Calculated refractive index and Poisson's ratio of crystals that contain lanthanum

The table below lists the refractive index and Poisson's ratio of 9 crystals that contain lanthanum. All values were calculated with PBEsol using Quantum ESPRESSO 7.5.

```
crystal            long-wavelength refractive index  Poisson's ratio
LaAlO3 (R-3c)                                   2.2             0.39
La2O3 (P-3m1)                                   2.2             0.34
LaOF (R-3m)                                     1.9             0.30
La2SO2 (P-3m1)                                  2.3             0.29
La2SeO2 (P-3m1)                                 2.4             0.29
LaCl3 (P6_3/m)                                  2.0             0.28
KLaTi2O6 (P4/mmm)                               2.5             0.26
K3La2YTe6 (C2/m)                                2.6             0.26
K3LaY2Te6 (C2/m)                                2.6             0.25
```

On average, the refractive index is 2.6 for the 3 crystals that contain potassium and 2.2 for the rest. If we compare the refractive index with the Poisson's ratio, we see a general tendency for a higher refractive index to come with a lower Poisson's ratio. We should not read too much into this tendency. For LaAlO3 the refractive index is 2.2 and for LaOF it is 1.9, so LaAlO3 has the higher refractive index. Its Poisson's ratio, however, is higher, at 0.39 against 0.30.